The following table reports calculated maximum gap near the Fermi level and change in volume per atom for 12 point defects in crystals that contain carbon. The calculations were made with HSE06, and the unnamed code was used throughout.

```
crystal,crystal structure,defect,max. gap near the Fermi level (eV),change in volume (%)
LiC2O2,C2/m,"Si-doped, cell of 50 atoms",3.014,1.557
AgCSN,Pnnm,"Sb-doped, cell of 64 atoms",1.961,1.562
Y2C3N6,C2/m,"Al-doped, cell of 33 atoms",2.077,1.078
CsCuC2,P4_2/mmc,"P-doped, cell of 32 atoms",1.755,1.377
Al4CO4,Cmc2_1,6.25% S,3.286,2.310
SiC,P6_3mc,3.12% Sn,2.510,1.489
ZnCN2,I-42d,"Ga-doped, cell of 48 atoms",2.681,-0.292
CdCN2,R-3m,"Zn-doped, cell of 32 atoms",3.420,-2.521
Al6C3N2,R-3m,"Zn-doped, cell of 44 atoms",0.785,0.564
CaC2,C2/m,"Ge-doped, cell of 72 atoms",2.121,1.364
Mg2C,antifluorite,2.5% Se,1.196,1.910
C,diamond,"Co-doped, cell of 54 atoms",3.149,2.552
```

The values of change in volume per atom lie between -2.521 %, found for Zn-doped CdCN2, and 2.552 %, found for Co-doped C. No clear relation between the change in volume per atom and the maximum gap near the Fermi level can be discerned in this table. The 5 crystals that contain nitrogen have a mean change in volume per atom of 0.078 %, while the remaining crystals have a mean of 1.794 %.